Here the calculated effective hole mass, volume per atom and minimum direct gap are shown for 9 crystals of three elements. The values come from revPBE calculations carried out in VASP.

| crystal | hole mass (mₑ) | volume per atom (Å³) | minimum direct gap (eV) |
|---|---|---|---|
| Al2SbAs (P-4m2) | 0.175 | 27.2 | 0.72 |
| MgCd3Se4 (Amm2) | 0.277 | 30.0 | 0.94 |
| InBN2 (P3m1) | 0.330 | 10.9 | 0.74 |
| Sc2AlN3 (I4/mmm) | 0.343 | 10.8 | 0.48 |
| Si3SnC4 (Amm2) | 0.453 | 12.0 | 1.34 |
| Zn5HgS6 (P3m1) | 0.533 | 21.8 | 0.93 |
| Zn5PbS6 (P3m1) | 0.566 | 22.8 | 1.39 |
| Zn5SnS6 (P3m1) | 0.574 | 22.6 | 1.03 |
| Li4BrCl3 (Cmmm) | 0.982 | 19.1 | 5.38 |

Of the crystals in the table, Li4BrCl3 has the largest effective hole mass, at 0.982 mₑ, and Al2SbAs has the smallest, at 0.175 mₑ. In this table, a larger minimum direct gap mostly goes along with a larger effective hole mass. One exception is MgCd3Se4 compared with Sc2AlN3: its minimum direct gap is larger, 0.94 eV against 0.48 eV, but its effective hole mass of 0.277 mₑ is smaller than the 0.343 mₑ of Sc2AlN3.